Calculated net spin moments per atom for crystals that contain lithium

The values in the table are computed ones: the net spin moments per atom of 17 crystals that contain lithium, from r2SCAN runs in VASP. Before these calculations, the structures had already been relaxed with PBE+U. The mean atomic mass is not a calculated property here. It is taken straight from the composition given by the formula.

| crystal | mean atomic mass (u) | net moment per atom (μB) |
|---|---|---|
| Li3Cr2NiO6 (C2/m) | 23.3 | 0.583 |
| Li3Fe4NiO8 (C2/m) | 26.9 | 0.437 |
| KLiCoF4 (P6_3) | 25.9 | 0.429 |
| Li2FeCuF7 (Imma) | 24.2 | 0.364 |
| Li4MnO4 (Cmcm) | 16.3 | 0.333 |
| LiV2SnF9 (C2/c) | 30.7 | 0.308 |
| LiCrAs2O7 (C2) | 29.2 | 0.273 |
| Li6MnCr2F18 (P-3m1) | 20.1 | 0.259 |
| Na2Li3Fe5O10 (P-1) | 25.3 | 0.250 |
| Li4Fe3SbO8 (C2/m) | 27.8 | 0.246 |
| Na2Li2CrO4 (Cmcm) | 19.5 | 0.222 |
| Na3Li3NiO4 (P6_3mc) | 19.3 | 0.182 |
| Li2Ti7V2O19 (C2/m) | 25.2 | 0.067 |
| Na2LiVO3 (Pnnm) | 21.7 | 0.000 |
| Li2Ti7Cr2O19 (C2/m) | 25.2 | 0.000 |
| Li3Ni4SbO8 (C2/m) | 31.6 | 0.000 |
| LiNiRuO4 (P2_1) | 33.0 | 0.000 |

Na2Li3Fe5O10 and Li2Ti7Cr2O19 have almost the same mean atomic mass, 25.3 u and 25.2 u, but their net spin moment per atom differs clearly, 0.250 μB against 0.000 μB. The net spin moment per atom does not follow the mean atomic mass in any clear way across these crystals.